The table lists 12 films that contain aluminium. For each, it gives the ionisation energy, electron affinity and band gap. All values were calculated with r2SCAN in the unnamed code. Before these calculations, the structures were relaxed. The method for that step was PBE.

```
crystal,crystal structure,film,ionisation energy (eV),electron affinity (eV),band gap (eV)
AlBAs2(11-20),R3m,9.3 Å,5.154,4.5,0.68
Al5P3N2(11-20),R3m,5.4 Å,5.505,4.5,1.00
AlGaIn3Sb3N2(010),Cm,8.0 Å,4.812,4.2,0.60
Al2AsP(11-20),R3m,6.0 Å,5.665,5.1,0.60
Al2O3(100),Pbcn,7.1 Å,6.393,1.7,4.67
GaAlSb2(11-20),R3m,8.8 Å,4.939,4.0,0.95
ScAlIn2N4(010),Cm,3.4 Å,5.095,3.2,1.94
AlGa5N6(10-10),P31m,14.4 Å,6.144,3.8,2.35
AlIn2As2N(100),Imm2,7.7 Å,4.995,4.6,0.35
Sc3Al2N5(010),Immm,6.6 Å,4.039,2.7,1.36
Al3InSb2P2(010),Cm,4.2 Å,5.631,3.6,2.00
AlAgTe2(11-20),R-3m,4.1 Å,5.826,3.3,2.51
```

Al2AsP(11-20) has the largest electron affinity in the table, at 5.1 eV. Al2O3(100) has the smallest, at 1.7 eV. The band gap and the electron affinity tend to move in opposite directions. A larger band gap usually comes with a smaller electron affinity. AlGa5N6(10-10) and Sc3Al2N5(010) break this trend. AlGa5N6(10-10) has the larger band gap of the two, 2.35 eV against 1.36 eV. Yet its electron affinity is larger: 3.8 eV against 2.7 eV. 3 of the crystals contain arsenic. Their mean electron affinity is 4.7 eV. For the others it is 3.4 eV.